**Band gap and elastic constant C11 of crystals of four elements**

Below are 9 crystals of four elements. For each one the band gap and elastic constant C11 were calculated with PBE, using VASP.

| crystal | structure | band gap (eV) | C11 (GPa) |
|---|---|---|---|
| LaYGa2O6 | P4/mmm | 3.02 | 307.25 |
| SrHfAl2O6 | P4/mmm | 2.14 | 345.84 |
| SrTi2SnO6 | Fm-3m | 1.52 | 296.77 |
| MgZn2Hg3S6 | P3m1 | 0.36 | 78.86 |
| Zn6Te2Se3S | P3m1 | 0.34 | 90.90 |
| ZnCd2Te2S | P3m1 | 0.00 | 50.58 |
| TiAl5CoW | P4/mmm | 0.00 | 190.75 |
| Ga2In3As3P2 | R3m | 0.00 | 97.73 |
| Cd3Hg2Se2S3 | R3m | 0.00 | 74.32 |

Of all the crystals, SrHfAl2O6 has the highest elastic constant C11. It is 345.84 GPa. At the other end stands ZnCd2Te2S, with 50.58 GPa. Crystals with a higher elastic constant C11 mostly have a larger band gap as well. Compare TiAl5CoW and MgZn2Hg3S6. The elastic constant C11 is higher for TiAl5CoW, 190.75 GPa against 78.86 GPa. Still, the band gap of TiAl5CoW is smaller, 0.00 eV against 0.36 eV.